## Crystals of space group Pmm2: density and Young's modulus

Calculated density and Young's modulus of 7 crystals of space group Pmm2 (SevenNet-l3i5, SevenNet).

```
crystal      density (g/cm³)  Young's modulus (GPa)
Cu3Ag3Sn2              9.129                  45.67
Fe2Ni2Pd3Pt           11.309                 172.49
Nb4AsP3                6.725                 238.23
YSc3AlInAs6            5.173                  78.17
Zr3NbO8                5.896                 111.94
AlCuAg2                8.101                  57.36
SrMgHfTiO6             5.301                 115.12
```

Here the Young's modulus says little about the density. The highest Young's modulus belongs to Nb4AsP3, at 238.23 GPa. The lowest Young's modulus belongs to Cu3Ag3Sn2, at 45.67 GPa.